## Calculated surface energy, band gap, ionisation energy and electron affinity for films with (11-20) faces

The following table gives calculated values of surface energy, band gap, ionisation energy and electron affinity for 14 films with (11-20) faces. All calculations used PBE and were run in CP2K.

```
crystal             crystal structure    film  surface energy (J/m²)  band gap (eV)  ionisation energy (eV)  electron affinity (eV)
BaSb2O6(11-20)                  P-31m  10.8 Å                    1.0          2.040                    7.08                     5.0
Cd5SeS4(11-20)                    R3m   8.5 Å                    0.3          1.631                    5.89                     4.3
Zn2Cd2HgS5(11-20)                 R3m   8.1 Å                    0.3          1.571                    5.87                     4.3
MgCd2O3(11-20)                   P3m1   7.0 Å                    0.8          1.101                    5.57                     4.5
In2SbP(11-20)                    P3m1   8.9 Å                    0.3          0.977                    4.98                     4.0
LiGaSe2(11-20)                    R3m  12.2 Å                    0.2          0.910                    5.53                     4.6
B2PN(11-20)                      P3m1   8.7 Å                   -0.1          0.887                    4.73                     3.8
In2AsP(11-20)                     R3m  10.7 Å                    0.5          0.804                    4.96                     4.2
HfZnSb2(11-20)                    R3m   4.5 Å                    0.2          0.610                    5.06                     4.4
Cs2O(11-20)                      R-3m   8.5 Å                    0.2          0.609                    2.04                     1.4
Al3In2SbAs4(11-20)                R3m   6.4 Å                    0.5          0.417                    5.15                     4.7
SiGe2Pb(11-20)                   P3m1  10.4 Å                    0.6          0.316                    4.51                     4.2
GaInSbAs(11-20)                   R3m   6.5 Å                    0.3          0.218                    4.76                     4.5
SiGeC(11-20)                     P3m1  10.0 Å                    0.6          0.191                    4.45                     4.3
```

As a rule, though not without exception, a crystal with a larger band gap also has a higher ionisation energy. An exception: B2PN(11-20) has a larger band gap than Al3In2SbAs4(11-20) (0.887 eV and 0.417 eV), but the ionisation energy of B2PN(11-20), 4.73 eV, is lower than that of Al3In2SbAs4(11-20), 5.15 eV. HfZnSb2(11-20) and Cs2O(11-20) have nearly the same band gap, 0.610 eV and 0.609 eV, but clearly different ionisation energies: 5.06 eV and 2.04 eV.